Results for films with (100) faces that contain oxygen: surface energy and mean nearest-neighbour distance

Listed below are 10 films with (100) faces that contain oxygen together with their surface energy and mean nearest-neighbour distance, as calculated with SevenNet-l3i5+D3(BJ) using SevenNet 0.13.0.

```
crystal,crystal structure,film,surface energy (J/m²),mean nearest-neighbour distance (Å)
LaClO(100),P4/nmm,8.3 Å,0.818,2.5460
BaScIO2(100),Cmcm,12.1 Å,1.011,2.3934
LaCuSeO(100),P4/nmm,6.0 Å,1.060,2.3320
ZrO2(100),Pca2_1,5.3 Å,1.331,2.0291
HfO2(100),Pca2_1,5.3 Å,1.421,1.9929
ScTaO4(100),I-4m2,5.9 Å,1.194,1.9409
Ga2O3(100),C2/m,11.9 Å,0.719,1.8788
Al2O3(100),Pbcn,14.2 Å,1.800,1.8461
LaTaSiGeO8(100),I-4m2,10.4 Å,0.826,1.7858
SiGeO4(100),P2_1,4.3 Å,0.556,1.6591
```

Within this set, the surface energy does not follow the mean nearest-neighbour distance in any clear way. Although the mean nearest-neighbour distance of Ga2O3(100) (1.8788 Å) is close to that of Al2O3(100) (1.8461 Å), their surface energy differs clearly: 0.719 J/m² against 1.800 J/m².